For 7 crystals of space group P2_1, the table gives the band gaps that PBE calculations in CP2K yield. Before these calculations, the crystal structures were relaxed with r2SCAN. Unlike the other columns, the mean atomic mass comes from the formula alone, not from the calculations.

\begin{tabular}{lrr}
\hline
crystal & mean atomic mass (u) & band gap (eV) \\
\hline
Pd2Sb2TeSe & 110.5 & 0.000 \\
HfWO4 & 71.1 & 0.000 \\
HfTiO4 & 48.4 & 2.471 \\
Zn2SiGeN4 & 35.9 & 2.841 \\
SnSiO4 & 35.1 & 3.232 \\
SiGeO4 & 27.5 & 4.466 \\
SiCO4 & 17.3 & 6.596 \\
\hline
\end{tabular}

As a rule, the band gap is smaller where the mean atomic mass is higher. If we average over the 4 crystals that contain silicon, we obtain a band gap of 4.284 eV. The remaining crystals give 0.824 eV.